**Calculated lattice parameter b, formation energy and volume per atom of crystals of space group Ama2 that contain selenium**

Listed here are 10 crystals of space group Ama2 that contain selenium with their lattice parameter b, formation energy and volume per atom. I obtained every value from MACE-MPA-0 calculations run in MACE 0.3.16.

| crystal | b (Å) | formation energy (eV/atom) | volume per atom (Å³) |
|---|---|---|---|
| Ga4TeSeS2 | 11.1928 | -0.390 | 24.6 |
| Ag2GePbSe4 | 10.7977 | -0.292 | 25.8 |
| SnPb2Se4 | 10.7466 | -0.453 | 31.1 |
| In2CdTe2Se2 | 8.9570 | -0.486 | 34.1 |
| AlInAg2Se4 | 8.6802 | -0.499 | 27.2 |
| GaInAg2Se4 | 8.6437 | -0.393 | 27.7 |
| CdAg2SiSe4 | 8.6377 | -0.376 | 26.6 |
| MgAg2GeSe4 | 8.5736 | -0.369 | 27.0 |
| In2CdSe4 | 8.4648 | -0.578 | 30.6 |
| CdCu2SiSe4 | 7.9620 | -0.281 | 23.6 |

On the whole, the volume per atom falls as the formation energy rises, though not for every pair. SnPb2Se4 goes against this. Its formation energy is higher than that of AlInAg2Se4 (-0.453 eV/atom against -0.499 eV/atom), yet its volume per atom is larger (31.1 Å³ against 27.2 Å³). Mean formation energy: -0.489 eV/atom for the 4 crystals that contain indium, -0.360 eV/atom for the rest.